VASP 6.6.1 calculations at the PBEsol level supplied the birefringence, static permittivity and density of the 9 crystals that contain strontium collected here.

<table>
<tr><th>crystal</th><th>structure</th><th>birefringence, extraordinary less ordinary index</th><th>static relative permittivity</th><th>density (g/cm³)</th></tr>
<tr><td>Sr3CaS4</td><td>Pm-3m</td><td>0.000</td><td>12.9</td><td>3.5</td></tr>
<tr><td>SrCa3F8</td><td>Pm-3m</td><td>0.000</td><td>7.9</td><td>3.6</td></tr>
<tr><td>SrCaO2</td><td>R-3m</td><td>0.002</td><td>17.6</td><td>4.4</td></tr>
<tr><td>SrZnF4</td><td>P4/mmm</td><td>0.006</td><td>40.0</td><td>4.9</td></tr>
<tr><td>SrAs2O6</td><td>P-31m</td><td>−0.181</td><td>10.0</td><td>4.9</td></tr>
<tr><td>Sr2ScTaO6</td><td>R-3</td><td>−0.022</td><td>46.3</td><td>6.3</td></tr>
<tr><td>Sr2ZrHfO6</td><td>I4/m</td><td>0.035</td><td>40.7</td><td>6.6</td></tr>
<tr><td>SrHfO3</td><td>P4/mbm</td><td>0.019</td><td>65.5</td><td>7.7</td></tr>
<tr><td>SrHfO3</td><td>I4/mcm</td><td>0.033</td><td>34.9</td><td>7.8</td></tr>
</table>

SrCa3F8 has the lowest static permittivity in the set, 7.9, while that of SrHfO3 (P4/mbm) is the highest, at 65.5. Sorting the table by density reveals a broad trend: crystals with a higher density mostly have a higher static permittivity too. The rule does not hold for every pair. SrHfO3 (I4/mcm) has a higher density than Sr2ScTaO6 (7.8 g/cm³ against 6.3 g/cm³), yet a lower static permittivity (34.9 against 46.3). Among the 3 crystals that contain calcium, the mean static permittivity is 12.8, compared with 39.6 among the others. The density of SrHfO3 (P4/mbm) is 7.7 g/cm³, almost that of SrHfO3 (I4/mcm), 7.8 g/cm³. Their static permittivities, 65.5 and 34.9, are clearly apart.